The lattice parameter a and elastic constant C44 in this table came from PET-OMat-S calculations run in UPET, one for each of the 8 crystals of space group P6_3/m.

| crystal | a (Å) | C44 (GPa) |
|---|---|---|
| Ge3Sb4 | 11.29 | 12 |
| Sn3Sb4 | 11.76 | 8 |
| Si3N4 | 7.66 | 95 |
| Sn3P4 | 10.85 | 15 |
| Sn3As4 | 11.27 | 9 |
| Si3As4 | 10.32 | 23 |
| Sr3AlN3 | 7.64 | 37 |
| Sr3GaN3 | 7.62 | 38 |

Crystals whose lattice parameter a was larger usually had an elastic constant C44 that was lower, with some exceptions. Ge3Sb4 and Sn3As4 were among the cases that broke the trend. With 11.29 Å, Ge3Sb4 had a lattice parameter a that was larger than the 11.27 Å of Sn3As4, and still its elastic constant C44 of 12 GPa was higher than the 9 GPa of Sn3As4.